Here I collect 15 crystals that contain selenium together with their effective electron mass, Young's modulus, elastic constant C44 and elastic constant C11. All values come from my own PBEsol calculations in VASP.

| crystal | electron mass (mₑ) | Young's modulus (GPa) | C44 (GPa) | C11 (GPa) |
|---|---|---|---|---|
| BaNa3LuSe4 (P-43m) | 0.303 | 20.2 | 6 | 46.35 |
| ZrSnSe4 (I-4) | 0.669 | 16.5 | 9 | 18.08 |
| K3NaSe2O6 (P-3) | 1.365 | 36.5 | 10 | 59.35 |
| Mg2SeS (R3m) | 0.220 | 45.0 | 14 | 80.86 |
| MgZnTeSe (R3m) | 0.126 | 48.7 | 14 | 81.09 |
| ZrCdAu6Se6 (R3) | 0.202 | 21.5 | 15 | 21.25 |
| ZnCd5Se3S3 (P3m1) | 0.080 | 48.5 | 15 | 86.47 |
| NbAg3Te3Se (R3m) | 1.019 | 31.9 | 16 | 39.25 |
| MgZnSe2 (P6_3mc) | 0.126 | 53.3 | 16 | 83.87 |
| MgZn2CdSe2S2 (P3m1) | 0.134 | 57.6 | 18 | 89.79 |
| LiInCd2Se4 (I-42m) | 0.126 | 37.9 | 21 | 50.75 |
| LiGeBSe4 (I-4) | 0.660 | 44.5 | 26 | 58.27 |
| MgZnSe2 (I-42d) | 0.143 | 53.8 | 29 | 73.13 |
| Al2CuAgSe4 (I-4) | 0.112 | 62.4 | 31 | 87.78 |
| Zn3HgSe4 (P-4m2) | 0.048 | 64.1 | 33 | 99.95 |

As a rough rule, the larger the effective electron mass, the lower the elastic constant C11, with some exceptions. Not every pair fits. For K3NaSe2O6 and ZrCdAu6Se6 the effective electron mass is 1.365 mₑ and 0.202 mₑ, the elastic constant C11 59.35 GPa and 21.25 GPa, so K3NaSe2O6 has the higher elastic constant C11 in spite of its larger effective electron mass. The mean effective electron mass is 0.110 mₑ for the 6 crystals that contain zinc and 0.520 mₑ for all others.